**Point defects in crystals that contain tin: calculated distance to the site's neighbours and maximum gap near the Fermi level**

We report the distance to the site's neighbours and maximum gap near the Fermi level of 8 point defects in crystals that contain tin, calculated at the LDA level with the unnamed plane-wave code.

```json
[
  {"crystal": "GeSnSb4Te8", "crystal structure": "–", "defect": "12.5% Pb, sheet", "mean distance to neighbours (Å)": 3.133, "max. gap near the Fermi level (eV)": 0.2},
  {"crystal": "TiTl4SnF12", "crystal structure": "P-3m1", "defect": "Pb-doped, cell of 36 atoms", "mean distance to neighbours (Å)": 2.890, "max. gap near the Fermi level (eV)": 2.6},
  {"crystal": "BaSrTiSnO6", "crystal structure": "F-43m", "defect": "Na-doped, cell of 40 atoms", "mean distance to neighbours (Å)": 2.808, "max. gap near the Fermi level (eV)": 3.3},
  {"crystal": "SnO", "crystal structure": "–", "defect": "12.5% As, sheet", "mean distance to neighbours (Å)": 2.716, "max. gap near the Fermi level (eV)": 1.0},
  {"crystal": "Sr2HfSnO6", "crystal structure": "C2/m", "defect": "4.17% F", "mean distance to neighbours (Å)": 2.244, "max. gap near the Fermi level (eV)": 3.2},
  {"crystal": "Si7SnC8", "crystal structure": "F-43m", "defect": "3.12% As", "mean distance to neighbours (Å)": 2.240, "max. gap near the Fermi level (eV)": 1.1},
  {"crystal": "Si3SnC4", "crystal structure": "P-43m", "defect": "Al-doped, cell of 64 atoms", "mean distance to neighbours (Å)": 1.979, "max. gap near the Fermi level (eV)": 1.7},
  {"crystal": "Cd2SnO4", "crystal structure": "Pbam", "defect": "Ge-doped, cell of 28 atoms", "mean distance to neighbours (Å)": 1.935, "max. gap near the Fermi level (eV)": 0.6}
]
```

Of the crystals considered, Na-doped BaSrTiSnO6 has the largest maximum gap near the Fermi level, at 3.3 eV, whereas GeSnSb4Te8 with 12.5% Pb has the smallest, at 0.2 eV. Comparison of the maximum gap near the Fermi level with the distance to the site's neighbours reveals no consistent trend across these crystals.